### Ionisation energy and electron affinity for sheets that contain antimony

The table lists 7 sheets that contain antimony with their ionisation energy and electron affinity, calculated with PBE in PySCF 2.15.1. The calculations used structures previously relaxed with PBEsol.

```
crystal    ionisation energy (eV)  electron affinity (eV)
ZnBiSbTe4                    4.72                    4.34
BiSbTe3                      5.14                    4.32
Sb4Te3S3                     4.95                    4.91
CdBiSbTe4                    4.94                    4.33
BiSbS3                       5.78                    5.11
BiSbSe3                      5.52                    4.87
MnBiSbTe4                    4.45                    3.90
```

Where the ionisation energy is higher, the electron affinity is mostly larger too. An exception is BiSbTe3: its ionisation energy is higher than that of ZnBiSbTe4 (5.14 eV against 4.72 eV), yet its electron affinity is smaller (4.32 eV against 4.34 eV). The electron affinity of BiSbS3, 5.11 eV, is the largest electron affinity in the table. At the other end stands MnBiSbTe4 with 3.90 eV.